The table listed the volume per atom and maximum zone-centre phonon frequency without LO shift of 10 crystals with the rock-salt structure, calculated with revPBE in SIESTA.

```
crystal,volume per atom (Å³),"max. phonon at Γ, no LO shift (cm⁻¹)"
NbC,11.40,512.80
TiN,9.76,490.85
TiSi,16.85,385.05
ScN,11.67,276.10
InN,13.50,244.56
InSi,23.20,190.94
SiGe,18.66,187.62
SiSn,23.36,174.53
SiPb,26.10,168.55
LaAs,30.32,125.36
```

A larger volume per atom mostly went together with a lower maximum zone-centre phonon frequency without LO shift. Not every crystal followed this tendency. NbC, with a volume per atom of 11.40 Å³, had a larger volume per atom than TiN (9.76 Å³), yet its maximum zone-centre phonon frequency without LO shift of 512.80 cm⁻¹ was higher than the 490.85 cm⁻¹ of TiN. The series SiGe 18.66 Å³, SiSn 23.36 Å³, SiPb 26.10 Å³ showed the volume per atom increasing steadily as one element moved down its group. The largest volume per atom was calculated for LaAs, at 30.32 Å³, and the smallest volume per atom for TiN, at 9.76 Å³.

Calculations with revPBE usually give slightly larger volumes than measured, and hence slightly lower densities.